The table below holds the distance to the site's neighbours and maximum atomic spin moment of 6 point defects in crystals that contain molybdenum, obtained from PBE+D3(BJ) calculations performed in VASP.

| crystal | crystal structure | defect | mean distance to neighbours (Å) | max. spin moment of an atom (μB) |
|---|---|---|---|---|
| MoS2 | P6_3/mmc | Fe-doped, +2.4% biaxial strain in the (0001) plane, cell of 24 atoms | 2.346 | 1.8 |
| WMo3S8 | P-6m2 | Sb-doped, cell of 48 atoms | 2.515 | 0.2 |
| VMoS4 | P-3m1 | 4.17% P | 2.358 | 0.7 |
| VMo3Te2S6 | P3m1 | P-doped, cell of 36 atoms | 2.431 | 0.8 |
| VMoSe2S2 | P-6m2 | 25% Cl | 2.412 | 0.7 |
| TiMoTe2S2 | P-6m2 | 11.1% Nb | 2.750 | 0.2 |

In most cases, the maximum atomic spin moment is smaller where the distance to the site's neighbours is larger. Compared with VMoS4 with 4.17% P, P-doped VMo3Te2S6 has a larger distance to the site's neighbours, 2.431 Å against 2.358 Å, and nevertheless a larger maximum atomic spin moment, 0.8 μB against 0.7 μB. Although Fe-doped MoS2 and VMoS4 with 4.17% P share almost the same distance to the site's neighbours (2.346 Å, 2.358 Å), their maximum atomic spin moments differ clearly, at 1.8 μB and 0.7 μB. Averaged over the 3 crystals that contain vanadium, the distance to the site's neighbours is 2.400 Å. The remaining crystals average 2.537 Å. The distance to the site's neighbours spans from 2.346 Å for Fe-doped MoS2 to 2.750 Å for TiMoTe2S2 with 11.1% Nb.